For 10 crystals that contain titanium, the Young's modulus, Poisson's ratio and bulk modulus were calculated with PET-OMAD-S. The calculations were performed with UPET 0.3.1, and the results are collected in the table.

| crystal | structure | Young's modulus (GPa) | Poisson's ratio | bulk modulus (GPa) |
|---|---|---|---|---|
| HfTiN2 | C2/m | 379.1 | 0.2609 | 264 |
| TiNbAlC | P3m1 | 255.8 | 0.2079 | 146 |
| Ti2NiPtGe2 | P-4m2 | 191.1 | 0.2910 | 152 |
| Hf3Ti | Cu3Au type | 59.5 | 0.3924 | 92 |
| Hf4TiTaNb2Si8 | Cmmm | 124.7 | 0.3564 | 145 |
| TiTa2WSi4Ge4 | C222 | 269.8 | 0.2275 | 165 |
| ZrTiSi2 | Pmn2_1 | 229.2 | 0.2302 | 142 |
| TiW6 | Fmmm | 256.8 | 0.3331 | 257 |
| TiTaSi2 | P-6m2 | 188.8 | 0.3055 | 162 |
| TiNi2Sn | Heusler | 110.0 | 0.3851 | 160 |

The bulk moduli and Young's moduli in the table are broadly correlated: crystals with a higher bulk modulus mostly show a higher Young's modulus. One deviation from the trend is found when TiNi2Sn is compared with ZrTiSi2: with a higher bulk modulus (160 GPa against 142 GPa), TiNi2Sn nevertheless has a Young's modulus that is lower (110.0 GPa against 229.2 GPa). Another deviation is observed for TiTaSi2 and TiNbAlC. The higher bulk modulus is obtained for TiTaSi2 (162 GPa, against 146 GPa for TiNbAlC), but the Young's modulus of TiTaSi2, 188.8 GPa, is lower than the value of 255.8 GPa obtained for TiNbAlC. The bulk modulus is highest for HfTiN2 (264 GPa) and lowest for Hf3Ti (92 GPa). A similar bulk modulus does not imply a similar Young's modulus, as the comparison of TiNbAlC (146 GPa, 255.8 GPa) with Hf4TiTaNb2Si8 (145 GPa, 124.7 GPa) shows.